**Computed substitution energy and distance to the site's neighbours across mercury-doped crystals**

For 16 mercury-doped crystals, the table gives substitution energy and distance to the site's neighbours. The values come from PET-MAD-S 1.6 calculations that I run in UPET.

```json
[
  {"crystal": "Al4AsP3", "crystal structure": "Amm2", "defect": "Hg-doped, −1.2% biaxial strain in the (001) plane, cell of 32 atoms", "substitution energy (eV)": 2.13, "mean distance to neighbours (Å)": 2.5141},
  {"crystal": "GaIn2SbAs2", "crystal structure": "P3m1", "defect": "Hg-doped, cell of 24 atoms", "substitution energy (eV)": 1.02, "mean distance to neighbours (Å)": 2.6537},
  {"crystal": "In2Ag3Sn", "crystal structure": "P4/mmm", "defect": "Hg-doped, cell of 24 atoms", "substitution energy (eV)": 0.16, "mean distance to neighbours (Å)": 3.0661},
  {"crystal": "Al5Rh4Ir", "crystal structure": "P4/m", "defect": "Hg-doped, cell of 30 atoms", "substitution energy (eV)": 2.91, "mean distance to neighbours (Å)": 2.6935},
  {"crystal": "AlGa2In2As5", "crystal structure": "R3m", "defect": "Hg-doped, cell of 30 atoms", "substitution energy (eV)": 1.30, "mean distance to neighbours (Å)": 2.5879},
  {"crystal": "MgCd3", "crystal structure": "P6_3/mmc", "defect": "Hg-doped, cell of 24 atoms", "substitution energy (eV)": -0.03, "mean distance to neighbours (Å)": 3.0982},
  {"crystal": "CsAu", "crystal structure": "CsCl type", "defect": "Hg-doped, cell of 32 atoms", "substitution energy (eV)": 0.14, "mean distance to neighbours (Å)": 3.8325},
  {"crystal": "Hf2GaSb3", "crystal structure": "P-4m2", "defect": "Hg-doped, cell of 24 atoms", "substitution energy (eV)": 0.82, "mean distance to neighbours (Å)": 2.9575},
  {"crystal": "GaInSb2", "crystal structure": "R3m", "defect": "Hg-doped, cell of 28 atoms", "substitution energy (eV)": 0.79, "mean distance to neighbours (Å)": 2.7639},
  {"crystal": "ScAl2InN4", "crystal structure": "R3m", "defect": "Hg-doped, cell of 32 atoms", "substitution energy (eV)": 3.55, "mean distance to neighbours (Å)": 2.3623},
  {"crystal": "AlPd", "crystal structure": "CsCl type", "defect": "Hg-doped, cell of 32 atoms", "substitution energy (eV)": 1.53, "mean distance to neighbours (Å)": 2.7821},
  {"crystal": "Ag3Au", "crystal structure": "I4/mmm", "defect": "Hg-doped, cell of 32 atoms", "substitution energy (eV)": 0.22, "mean distance to neighbours (Å)": 2.9488},
  {"crystal": "In5As3P2", "crystal structure": "Imm2", "defect": "Hg-doped, cell of 30 atoms", "substitution energy (eV)": 1.31, "mean distance to neighbours (Å)": 2.5980},
  {"crystal": "AlGaSbP", "crystal structure": "I2_12_12_1", "defect": "Hg-doped, cell of 32 atoms", "substitution energy (eV)": 1.00, "mean distance to neighbours (Å)": 2.6483},
  {"crystal": "AlAgSe2", "crystal structure": "I2_12_12_1", "defect": "Hg-doped, −1.5% biaxial strain in the (100) plane, cell of 32 atoms", "substitution energy (eV)": 0.75, "mean distance to neighbours (Å)": 2.7114},
  {"crystal": "Zn2Ag3", "crystal structure": "R-3m", "defect": "Hg-doped, cell of 35 atoms", "substitution energy (eV)": 0.26, "mean distance to neighbours (Å)": 2.8944}
]
```

Hg-doped CsAu has the largest distance to the site's neighbours in the table, 3.8325 Å, and Hg-doped ScAl2InN4 the smallest, 2.3623 Å. Crystals with a larger distance to the site's neighbours mostly have a lower substitution energy, though not without exception. Against this tendency, Hg-doped Al5Rh4Ir has a larger distance to the site's neighbours than Hg-doped AlGa2In2As5 (2.6935 Å against 2.5879 Å) and yet a higher substitution energy (2.91 eV against 1.30 eV). Of the crystals in the table, 7 contain aluminium. Their mean distance to the site's neighbours is 2.6142 Å, against 2.9792 Å for the others. Nearly the same distance to the site's neighbours, 2.6537 Å for Hg-doped GaIn2SbAs2 and 2.6935 Å for Hg-doped Al5Rh4Ir, comes here with clearly different values of substitution energy: 1.02 eV and 2.91 eV.